Maximum atomic spin moment and mean nearest-neighbour distance for a set of crystals of space group P4/nmm

This table gives calculated values of maximum atomic spin moment and mean nearest-neighbour distance for 6 crystals of space group P4/nmm. The calculations were done with r2SCAN in the unnamed code. The mean atomic mass in the table is not a result of the calculations. It follows directly from the chemical formula.

| crystal | max. spin moment of an atom (μB) | mean nearest-neighbour distance (Å) | mean atomic mass (u) |
|---|---|---|---|
| TiMnCo4Sn2 | 3.6 | 2.587 | 72.0 |
| LaMnPO | 3.7 | 2.408 | 60.2 |
| ZnFe2Co4Si | 3.0 | 2.407 | 55.1 |
| LaMnAsO | 3.9 | 2.465 | 71.2 |
| CoNiPt4 | 2.2 | 2.612 | 149.7 |
| TbCuAs2 | 6.0 | 2.673 | 93.1 |

The largest mean nearest-neighbour distance in this table is that of TbCuAs2, 2.673 Å, while the smallest is that of ZnFe2Co4Si, 2.407 Å. The mean atomic mass and the mean nearest-neighbour distance tend to rise together in this table, although not without exception. Not every pair follows this. The mean nearest-neighbour distance of CoNiPt4 (2.612 Å) is smaller than that of TbCuAs2 (2.673 Å), even though CoNiPt4 has a higher mean atomic mass, 149.7 u against 93.1 u.